# Calculated distance to the site's neighbours and change in volume per atom for point defects in crystals that contain tin

For 13 point defects in crystals that contain tin, we calculated the distance to the site's neighbours and change in volume per atom with PET-OMat-S+D3(BJ) in UPET, and the results are collected below.

```
crystal     crystal structure                      defect  mean distance to neighbours (Å)  change in volume (%)
PtSn2Se2S4               P3m1                    12.5% Sb                            2.635                  -0.4
ZrHfSnSe6                P3m1  As-doped, cell of 36 atoms                            2.656                  -0.5
ZrSnSe2S2                P3m1  Nb-doped, cell of 24 atoms                            2.560                  -1.1
MoSnS4                  P-6m2                    6.25% Cl                            2.760                   0.8
Cu2ZnSnSe4                I-4  Ni-doped, cell of 40 atoms                            2.323                  -2.4
ZnCdSn2O6                  R3  In-doped, cell of 40 atoms                            2.194                   0.6
Sn4SeS7                    Pm                     14.3% P                            2.608                  -4.8
ZrSn2Se5S                P3m1  Al-doped, cell of 36 atoms                            2.594                  -1.6
ThSnI6                  P-31c   Y-doped, cell of 32 atoms                            3.019                  -1.0
HfSn4Se3S7                 Cm  Te-doped, cell of 30 atoms                            2.890                   1.4
ZrSnS4                   P3m1   N-doped, cell of 36 atoms                            2.197                  -1.0
TiSn3Se5S3               P3m1  Sb-doped, cell of 36 atoms                            2.690                  -0.1
SiGe2SnO8                C2/m                    4.17% Cl                            2.295                   4.2
```

Knowing the change in volume per atom of a crystal in this table tells one little about its distance to the site's neighbours. The change in volume per atom is largest for SiGe2SnO8 with 4.17% Cl and smallest for Sn4SeS7 with 14.3% P, at 4.2 % and -4.8 % respectively. Averaged over the 8 entries that contain selenium, the change in volume per atom comes to -1.2 %, against 0.7 % for the remaining crystals.